### Calculated electronic permittivity and effective electron mass for crystals that contain zinc

Here we compare electronic permittivity and effective electron mass for 13 crystals that contain zinc. The values come from calculations with PBEsol, run in Quantum ESPRESSO.

\begin{tabular}{lrrr}
\hline
crystal & structure & electronic relative permittivity & electron mass (mₑ) \\
\hline
MgZn5Te6 & Pmm2 & 8.50 & 0.098 \\
CaZnSe2 & P3m1 & 5.87 & 0.138 \\
CdZnS2 & P-4m2 & 6.32 & 0.140 \\
MgZn2Cd3S6 & P3m1 & 5.88 & 0.158 \\
CaZn2SeS2 & P3m1 & 5.74 & 0.165 \\
ZnO & rock salt & 5.41 & 0.185 \\
Mg2Zn3CdS6 & P31m & 5.40 & 0.188 \\
Zn3BeS4 & P3m1 & 5.85 & 0.209 \\
MgZnO2 & P3m1 & 3.81 & 0.257 \\
MgZnO2 & I-42d & 3.78 & 0.270 \\
Mg2ZnO3 & Immm & 3.85 & 0.297 \\
MgZnAl4S8 & F-43m & 6.14 & 0.406 \\
K2MgZnF6 & Fm-3m & 2.23 & 0.513 \\
\hline
\end{tabular}

Effective electron mass spans from 0.098 mₑ for MgZn5Te6 to 0.513 mₑ for K2MgZnF6. So K2MgZnF6 has the largest effective electron mass and MgZn5Te6 the smallest effective electron mass. Crystals with a larger effective electron mass mostly have a lower electronic permittivity. The trend is not strict. One exception is MgZnAl4S8 compared with ZnO. The effective electron mass of MgZnAl4S8 is larger (0.406 mₑ against 0.185 mₑ). Its electronic permittivity, 6.14, is still higher than the 5.41 of ZnO. Of the crystals listed, 8 contain magnesium. On average their effective electron mass is 0.273 mₑ, against 0.167 mₑ for the rest.

Calculations of this kind do not show whether all of these crystals can be made. Some exist only on paper.